# Poisson's ratio, volume per atom and elastic constant C13 of crystals that contain cobalt

The table lists the Poisson's ratio, volume per atom and elastic constant C13 of 9 crystals that contain cobalt, all calculated with EAM in LAMMPS.

```
crystal,structure,Poisson's ratio,volume per atom (Å³),C13 (GPa)
CoNi2,CdI2 type,0.310,11.092,101.91
Al2Co5Pt,R-3m,0.369,12.278,120.76
Co3NiCu5Pt,P4mm,0.327,11.676,128.92
Co5NiCu2,P4/mmm,0.322,11.272,136.98
Fe3Co2Pt,P-3m1,0.343,11.472,139.38
CoNi2Pt2,R3m,0.365,12.394,139.96
FeCo3Ni3Pd,P-4m2,0.337,11.655,143.32
Fe2Co5Ni,P4/mmm,0.350,11.215,150.19
FeCoPd,I4mm,0.376,12.620,160.43
```

On the whole, the Poisson's ratio is higher where the volume per atom is larger. The tendency fails for Co3NiCu5Pt relative to Fe2Co5Ni: the volume per atom is larger for Co3NiCu5Pt (11.676 Å³, as against 11.215 Å³), whereas the Poisson's ratio is lower (0.327, as against 0.350). Of the crystals in the table, FeCoPd has the highest Poisson's ratio, at 0.376, and CoNi2 the lowest, at 0.310.